**Shear modulus, longitudinal speed of sound and Debye temperature of crystals of space group C2/m: calculated values**

Scope: 12 crystals of space group C2/m. Quantities: shear modulus, longitudinal speed of sound and Debye temperature. Method: MACE-MPA-0+D3(BJ), run in MACE 0.3.16. The mean atomic mass is given for reference. It comes from the formula, not from the calculations.

```
crystal     shear modulus (GPa)  mean atomic mass (u)  longitudinal speed of sound (km/s)  elastic Debye temperature (K)
Ca2MgHg3O6                19.99                    67                                 3.9                         226.39
CaMg2Hg3O6                26.89                    66                                 4.1                         260.70
LaTaSn2O6                 38.35                    65                                 4.5                         312.68
Ce3ZrO8                   68.85                    53                                 6.5                         451.11
Ce3TiO8                   53.52                    50                                 6.4                         411.47
Y6TaNbO14                 89.07                    47                                 7.0                         545.92
ScIn2Cu3O6                33.11                    47                                 5.5                         339.51
ScInCu2O4                 35.99                    44                                 5.7                         363.85
AlInO3                    65.71                    38                                 6.7                         513.88
Cd2P2O7                   39.64                    36                                 5.8                         414.02
Mg5Zn2O7                 104.13                    26                                 8.2                         745.85
Mg4ZnO5                  109.17                    24                                 8.5                         788.75
```

Sorting by longitudinal speed of sound shows a tendency: a higher longitudinal speed of sound is usually paired with a higher shear modulus. ScIn2Cu3O6 departs from the tendency relative to LaTaSn2O6: a higher longitudinal speed of sound (5.5 km/s against 4.5 km/s) with a lower shear modulus (33.11 GPa against 38.35 GPa). The extremes of shear modulus are 109.17 GPa for Mg4ZnO5 and 19.99 GPa for Ca2MgHg3O6.